Using Quantum ESPRESSO and PBEsol, the formation energy, effective hole mass and volume per atom were calculated for 14 crystals of space group R3m that contain carbon, as listed in the table below. Not every crystal here has necessarily been made. Calculations like these cannot tell which ones can be, and some exist only on paper.

| crystal | formation energy (eV/atom) | hole mass (mₑ) | volume per atom (Å³) |
|---|---|---|---|
| NaAsCO | −0.336 | 1.44 | 30.074 |
| NaPCO | −0.465 | 1.27 | 21.328 |
| CuTeCN | 0.416 | 0.31 | 22.870 |
| TiSiC2 | −0.086 | 1.37 | 11.585 |
| BaCO3 | −2.341 | 2.48 | 14.745 |
| Ti2Si3C5 | −0.174 | 1.50 | 11.312 |
| Si4SnC5 | 0.043 | 0.60 | 11.406 |
| TiSi3C4 | −0.171 | 0.73 | 10.943 |
| NaCNO | −0.966 | 2.43 | 14.278 |
| SnC | 0.760 | 0.22 | 15.915 |
| GeC | 0.365 | 0.45 | 11.877 |
| ZrSi3C4 | −0.084 | 0.69 | 11.671 |
| HfSi3C4 | −0.104 | 0.67 | 11.636 |
| CuCSN | 0.158 | 0.63 | 16.552 |

The effective hole mass ranges from 0.22 mₑ for SnC up to 2.48 mₑ for BaCO3. Crystals with a larger effective hole mass mostly have a lower formation energy. It does not hold for TiSiC2 and TiSi3C4. Here the crystal with the larger effective hole mass, TiSiC2 (1.37 mₑ against 0.73 mₑ), is also the one whose formation energy is higher (−0.086 eV/atom against −0.171 eV/atom). For the 4 crystals that contain oxygen, the mean effective hole mass is 1.91 mₑ, while the other crystals average 0.72 mₑ. In the series TiSi3C4 0.73 mₑ, ZrSi3C4 0.69 mₑ, HfSi3C4 0.67 mₑ, only one element changes, moving down its group, and the effective hole mass goes down at every step.